Results for lithium-doped crystals: change in volume per atom and substitution energy

Calculations with r2SCAN, carried out in the unnamed plane-wave code, provided the change in volume per atom and substitution energy of the 16 lithium-doped crystals given in the table.

| crystal | crystal structure | defect | change in volume (%) | substitution energy (eV) |
|---|---|---|---|---|
| In | I4/mmm | Li-doped, cell of 32 atoms | -1.26 | -0.583 |
| Al4CuPt3 | R3 | Li-doped, cell of 32 atoms | 0.32 | -0.309 |
| InCuSe2 | I-42d | Li-doped, cell of 40 atoms | -1.26 | -0.217 |
| MgAl2Cu | Cmcm | Li-doped, cell of 48 atoms | -0.17 | -0.062 |
| AlCu | WC type | Li-doped, cell of 36 atoms | 0.44 | -0.033 |
| HgPt2Se3 | P-3m1 | Li-doped, cell of 36 atoms | -0.24 | 0.265 |
| Mg2ZnO3 | P2/m | Li-doped, cell of 48 atoms | -0.74 | 0.327 |
| Fe | bcc | Li-doped, cell of 32 atoms | -0.05 | 1.020 |
| Al6CuIrMo | I4mm | Li-doped, cell of 36 atoms | 0.94 | 1.264 |
| HfGaNi | P-62m | Li-doped, cell of 27 atoms | 0.01 | 1.670 |
| Ca3As2P | P-62m | Li-doped, cell of 36 atoms | -0.76 | 2.052 |
| Mg2Zn3S5 | R3m | Li-doped, cell of 40 atoms | -0.72 | 2.214 |
| NbN | WC type | Li-doped, cell of 36 atoms | -0.80 | 2.261 |
| AlRu | CsCl type | Li-doped, cell of 32 atoms | -0.34 | 2.701 |
| InN | wurtzite | Li-doped, cell of 36 atoms | -0.68 | 2.972 |
| SiC | P3m1 | Li-doped, cell of 70 atoms | 0.69 | 5.491 |

A mean change in volume per atom of -1.07 % is obtained for the 3 crystals that contain indium, compared with -0.11 % for the rest. The change in volume per atom does not follow the substitution energy in any clear way for these crystals.

Neutral defects were assumed throughout. The energies correspond to atoms being exchanged with the pure elements.